## Table of density and volume per atom for crystals that contain selenium

The table below gives the density and volume per atom for 9 crystals that contain selenium, all of them calculated with r2SCAN+rVV10 in VASP 6.6.1.

| crystal | density (g/cm³) | volume per atom (Å³) |
|---|---|---|
| ZrHf3Te3Se5 (Pm) | 7.04 | 27.6 |
| GePbSe2 (Pmn2_1) | 6.88 | 26.4 |
| HgCdSe2 (P3m1) | 6.76 | 28.9 |
| Sb2TeSe2 (R3m) | 6.06 | 29.0 |
| GeSn3Se4 (Pm-3m) | 6.05 | 25.6 |
| ZrSe2 (fluorite) | 5.85 | 23.6 |
| GeSeS (Pm) | 4.76 | 21.4 |
| H2SeC6S2I2 (P-1) | 3.44 | 17.5 |
| MgSe (zinc blende) | 3.30 | 26.0 |

I observe a general tendency for the volume per atom to be larger in crystals whose density is higher, with some exceptions. The trend breaks down for ZrHf3Te3Se5 relative to Sb2TeSe2. Its density is higher, at 7.04 g/cm³ against 6.06 g/cm³, but its volume per atom is smaller, at 27.6 Å³ against 29.0 Å³. The density equals the mean atomic mass divided by the volume per atom. With the mass in u and the volume in Å³, multiplying this ratio by 1.6605 gives the density in g/cm³. Of the crystals in the table, Sb2TeSe2 has the largest volume per atom, 29.0 Å³, and H2SeC6S2I2 has the smallest, 17.5 Å³.